Calculated band gap and density of crystals that contain antimony

For 7 crystals that contain antimony, the table gives the band gap and density as calculated with RPBE+D3. The calculations were run in VASP. The mean atomic mass in the table is not a result of the calculations. It follows directly from the chemical formula.

```
crystal,structure,band gap (eV),mean atomic mass (u),density (g/cm³)
In2SbAs,P3m1,0.0,107,5.420
In4SbAs3,P-43m,0.0,101,5.402
In3SbAsP,Cm,0.0,95,5.226
InAlSb2,P-4m2,0.5,96,4.900
GaAlSb2,R3m,0.3,85,4.759
AlSb,wurtzite,1.0,74,4.145
Al2SbAs,P-4m2,0.8,63,3.948
```

In this table, a higher density mostly goes along with a smaller band gap. This does not hold for InAlSb2 and GaAlSb2. Although InAlSb2 has the higher density of the two (4.900 g/cm³ against 4.759 g/cm³), its band gap is larger, at 0.5 eV against 0.3 eV. Among the crystals, 4 contain aluminium. Their mean band gap is 0.7 eV, compared with 0.0 eV for the remaining ones.